# Table: Debye temperature and mean nearest-neighbour distance of crystals that contain phosphorus

This entry records the Debye temperature and mean nearest-neighbour distance of 19 crystals that contain phosphorus. The values came from SevenNet-0 calculations run in SevenNet.

| crystal | structure | elastic Debye temperature (K) | mean nearest-neighbour distance (Å) |
|---|---|---|---|
| Al4AsP3 | Pm-3m | 535 | 2.567 |
| Al4BP5 | Cm | 492 | 2.231 |
| Ca3BPO3 | P6_3/mmc | 479 | 1.969 |
| LiZnPO4 | Pnma | 460 | 1.709 |
| Ga6BiPO14 | R3m | 395 | 1.826 |
| Y2Si3P4O3 | P-42_1m | 371 | 2.012 |
| Hf2TiP2O | I4/mmm | 357 | 2.328 |
| AlGa4P5 | Cm | 337 | 2.380 |
| Ta3AsP2 | Imm2 | 305 | 2.528 |
| CoNiAsP | P-3m1 | 301 | 2.323 |
| CaAgP | P-62m | 268 | 2.771 |
| LiHgPO4 | Pnma | 222 | 1.746 |
| Al2Ga5Sb4P3 | R3m | 219 | 2.489 |
| In6SbAs4P | Cm | 184 | 2.652 |
| In6Sb2AsP3 | P31m | 179 | 2.637 |
| In5Sb3P2 | I-4m2 | 164 | 2.719 |
| In3Sb2P | Imm2 | 162 | 2.690 |
| In4Sb2AsP | Pc | 160 | 2.676 |
| CuPTe2 | P-4m2 | 118 | 2.601 |

A higher Debye temperature tended to go with a smaller mean nearest-neighbour distance in this table. Against this tendency, the mean nearest-neighbour distance of Al4AsP3 (2.567 Å) was larger than that of LiHgPO4 (1.746 Å), even though Al4AsP3 had the higher Debye temperature (535 K against 222 K). Mean Debye temperature: 178 K for the 6 crystals that contain antimony, 357 K for the others. The highest Debye temperature in the table was found for Al4AsP3, at 535 K. The lowest Debye temperature was that of CuPTe2, at 118 K. The mean nearest-neighbour distance of LiHgPO4 (1.746 Å) differed clearly from that of Al2Ga5Sb4P3 (2.489 Å), even though their Debye temperature was nearly equal (222 K and 219 K).